### Shear modulus and minimum optical phonon frequency of crystals that contain iron from calculation

All values of shear modulus and minimum optical phonon frequency in the table refer to 11 crystals that contain iron and were computed with UPET at the PET-OMat-S level.

| crystal | structure | shear modulus (GPa) | min. optical phonon at Γ (cm⁻¹) |
|---|---|---|---|
| FeNi3PtIr3 | P-4m2 | 110.0 | 97 |
| FeNiB | Ima2 | 95.1 | 88 |
| Fe2CoNi3Pt2 | Pmm2 | 93.2 | 98 |
| La2AlFeO6 | R-3 | 90.9 | 46 |
| FeCo8Ni | P3m1 | 86.9 | 46 |
| MnFe6 | C2/m | 81.7 | 165 |
| MnFeCo9Pt | P3m1 | 78.5 | 94 |
| FeCoCuPd | Pmmm | 65.4 | 130 |
| MnFeNi2 | P4/mmm | 51.2 | 148 |
| Sc2FeSbO6 | Cm | 24.8 | 65 |
| CeFeRu | Imma | 20.3 | 86 |

The shear modulus ranges from 20.3 GPa for CeFeRu to 110.0 GPa for FeNi3PtIr3. The data do not reveal a clear dependence of the minimum optical phonon frequency on the shear modulus. The 3 crystals that contain platinum have a mean shear modulus of 93.9 GPa, while the remaining ones average 64.5 GPa.

The present calculations say nothing about whether all of these crystals can be made, and some have so far been described only on paper.